Calculations with PET-OMat-S in UPET gave the surface energy and mean nearest-neighbour distance shown here. The table contains 9 films with (100) faces.

```
crystal        crystal structure    film  surface energy (J/m²)  mean nearest-neighbour distance (Å)
Cd2TeSe(100)              P4/nmm   6.3 Å                  0.384                                2.764
VAl3(100)                 I4/mmm   9.4 Å                  1.823                                2.657
GaIn2As3(100)              I-4m2   6.3 Å                  0.495                                2.589
PtIrSi2(100)              Pmn2_1   3.5 Å                  1.353                                2.397
CoIrSiGe(100)               P2_1  13.9 Å                  1.382                                2.335
NiAs2(100)                  Pnnm  11.8 Å                  1.199                                2.318
CoNiSi4(100)                Pmmn   5.6 Å                  1.524                                2.309
YScInN3(100)                C2/m  14.7 Å                  2.100                                2.216
Al2B3N5(100)                  C2   6.3 Å                  2.086                                1.536
```

As a rule, a higher surface energy comes with a smaller mean nearest-neighbour distance. The trend is clear but not strict. VAl3(100) and NiAs2(100) form an exception. The surface energy of VAl3(100) is 1.823 J/m², against 1.199 J/m² for NiAs2(100). The mean nearest-neighbour distance of VAl3(100) is 2.657 Å, which is larger than the 2.318 Å of NiAs2(100). Among these crystals, the mean nearest-neighbour distance is largest for Cd2TeSe(100) (2.764 Å). It is smallest for Al2B3N5(100) (1.536 Å).